## Calculated density of states near the Fermi level and Fermi velocity for crystals that contain platinum

For 15 crystals that contain platinum, density of states near the Fermi level and Fermi velocity were calculated with LDA, using GPAW 26.7.0. The table gives the results. Geometries were taken from PBEsol relaxations done before these calculations. No calculation went into the mean atomic mass. It is taken from the formula.

| crystal | structure | DOS within 0.2 eV of the Fermi level (states/eV per atom) | mean atomic mass (u) | mean Fermi velocity (×10⁵ m/s) |
|---|---|---|---|---|
| FeCoPdPt | Pmmm | 0.8 | 104.1 | 3.35 |
| MnGaNiPt | F-43m | 0.6 | 94.6 | 4.55 |
| HfPtSi2 | Pmmm | 0.5 | 107.4 | 5.66 |
| Fe2CoPt | I4/mmm | 1.2 | 91.4 | 2.86 |
| Pt2Si | I4/mmm | 0.2 | 139.4 | 10.60 |
| Cu2AgPt | I-4m2 | 0.3 | 107.5 | 7.94 |
| Co2PdPt | Pmmm | 1.2 | 104.8 | 3.08 |
| FePt3 | Cu3Au type | 1.2 | 160.3 | 2.83 |
| MgPt | WC type | 0.5 | 109.7 | 8.05 |
| PdPtBiSb | P3m1 | 0.5 | 158.1 | 7.26 |
| LiPt3 | Cu3Au type | 0.6 | 148.0 | 5.08 |
| Fe2PdPt | Pmmm | 0.7 | 103.3 | 4.36 |
| CoNiPt | P3m1 | 1.2 | 104.2 | 3.24 |
| FeCoPt | I4mm | 1.3 | 103.3 | 2.77 |
| TiPt | CsCl type | 1.4 | 121.5 | 3.97 |

Pt2Si has the highest Fermi velocity in the table, 10.60 ×10⁵ m/s. FeCoPt has the lowest, 2.77 ×10⁵ m/s. As a rule, where the Fermi velocity is higher, the density of states near the Fermi level is lower.

TiPt and Fe2CoPt go against this. TiPt has the higher Fermi velocity (3.97 ×10⁵ m/s against 2.86 ×10⁵ m/s), yet its density of states near the Fermi level is higher: 1.4 states/eV per atom against 1.2 states/eV per atom. Averaged over the 5 crystals that contain cobalt, the Fermi velocity comes to 3.06 ×10⁵ m/s. Over the others it comes to 6.03 ×10⁵ m/s.